I calculated the substitution energy, distance to the site's neighbours and change in volume per atom of 10 point defects in crystals that contain niobium with PET-OMat-S, using UPET, and collected the results in the table below.

| crystal | crystal structure | defect | substitution energy (eV) | mean distance to neighbours (Å) | change in volume (%) |
|---|---|---|---|---|---|
| TaNbN2 | Cm | Sb-doped, cell of 24 atoms | 5.34 | 2.430 | 2.247 |
| NbAlO4 | Pbcn | Sn-doped, cell of 48 atoms | 4.09 | 2.053 | 2.016 |
| TiNbS4 | Cmmm | P-doped, cell of 24 atoms | 1.24 | 2.455 | 0.452 |
| NbAl10Mo | R-3 | Ga-doped, cell of 48 atoms | 0.31 | 2.828 | 0.188 |
| Nb4As3P | C2 | Se-doped, cell of 32 atoms | -0.06 | 2.619 | -0.075 |
| TaNbAlCo | F-43m | W-doped, cell of 32 atoms | -0.08 | 2.669 | -0.395 |
| Nb2W2CN3 | Pm | Ti-doped, cell of 24 atoms | -2.23 | 2.226 | -0.443 |
| NbAl3 | I4/mmm | Ni-doped, cell of 36 atoms | 0.79 | 2.792 | -0.513 |
| Nb4WMo3 | P4/mmm | Cr-doped, cell of 32 atoms | 0.47 | 2.774 | -0.634 |
| NbGa2SbO8 | Cm | Si-doped, cell of 48 atoms | -1.76 | 1.927 | -1.107 |

- In this table Sb-doped TaNbN2 reaches the highest substitution energy, 5.34 eV, while Ti-doped Nb2W2CN3 has the lowest substitution energy, -2.23 eV.
- Most crystals with a larger change in volume per atom also come out with a higher substitution energy.
- Compare Se-doped Nb4As3P with Ni-doped NbAl3. With -0.075 % against -0.513 %, Se-doped Nb4As3P has a larger change in volume per atom, yet its substitution energy of -0.06 eV is lower than the 0.79 eV of Ni-doped NbAl3.
- W-doped TaNbAlCo is a further exception when compared with Cr-doped Nb4WMo3. Its change in volume per atom of -0.395 % is larger than the -0.634 % of Cr-doped Nb4WMo3, and still its substitution energy of -0.08 eV is lower than the 0.47 eV of Cr-doped Nb4WMo3.

These are neutral defects. Any atom added or removed is taken from or given to the pure element.